Calculations with PET-OMAD-S in UPET 0.3.1 give the heat capacity at 300 K, Grüneisen parameter and minimum optical phonon frequency for each of the 8 crystals of space group Cmcm in the table.

```
crystal  isobaric heat capacity at 300 K (J/(K·mol of atoms))  Grüneisen parameter at 300 K  min. optical phonon at Γ (cm⁻¹)
InBr                                                       27                         2.115                             21.9
BaPb                                                       26                         1.736                             34.4
YGe                                                        24                         1.484                             99.9
HfSi2                                                      22                         1.494                            115.2
ZrSi2                                                      22                         1.499                            161.5
TiSi2                                                      21                         1.466                            195.0
NbB                                                        19                         1.533                            202.0
MgSO4                                                      16                         1.090                            150.0
```

Of the crystals in the table, NbB has the highest minimum optical phonon frequency (202.0 cm⁻¹) and InBr has the lowest minimum optical phonon frequency (21.9 cm⁻¹). Crystals with a higher heat capacity at 300 K tend to have a lower minimum optical phonon frequency, though not without exception. Not every pair follows the tendency. TiSi2 has the higher heat capacity at 300 K (21 J/(K·mol of atoms), compared with 16 J/(K·mol of atoms) for MgSO4), yet its minimum optical phonon frequency is higher (195.0 cm⁻¹, compared with 150.0 cm⁻¹). Along the series TiSi2 195.0 cm⁻¹, ZrSi2 161.5 cm⁻¹, HfSi2 115.2 cm⁻¹, where one element moves down its group, the minimum optical phonon frequency falls at each step.